So far, 9 crystals of space group Pm-3m that contain antimony have been calculated with SevenNet-0 in SevenNet 0.13.0, and their mean nearest-neighbour distance and density are listed in the table. As for the mean atomic mass, it is given by the formula rather than computed.

| crystal | mean nearest-neighbour distance (Å) | density (g/cm³) | mean atomic mass (u) |
|---|---|---|---|
| Mg3SbN | 2.373 | 4.11 | 42 |
| Mn4Co8PbSb3 | 2.581 | 9.57 | 79 |
| Mn4Co8Pb3Sb | 2.606 | 10.63 | 90 |
| Zn3SbAs | 2.632 | 5.68 | 79 |
| Ga3InSb4 | 2.950 | 6.56 | 101 |
| Ca3SbAs | 2.978 | 3.16 | 63 |
| Sb | 3.107 | 6.74 | 122 |
| Sr3SbAs | 3.171 | 3.80 | 92 |
| La4BiSb3 | 3.288 | 6.60 | 141 |

Among these crystals, La4BiSb3 has the largest mean nearest-neighbour distance (3.288 Å) and Mg3SbN the smallest (2.373 Å). Looking across the table, mean atomic mass and mean nearest-neighbour distance tend to rise together, although the trend is not strict. Against this trend, Mn4Co8Pb3Sb has a higher mean atomic mass than Ca3SbAs (90 u and 63 u), but its mean nearest-neighbour distance of 2.606 Å is smaller than the 2.978 Å of Ca3SbAs.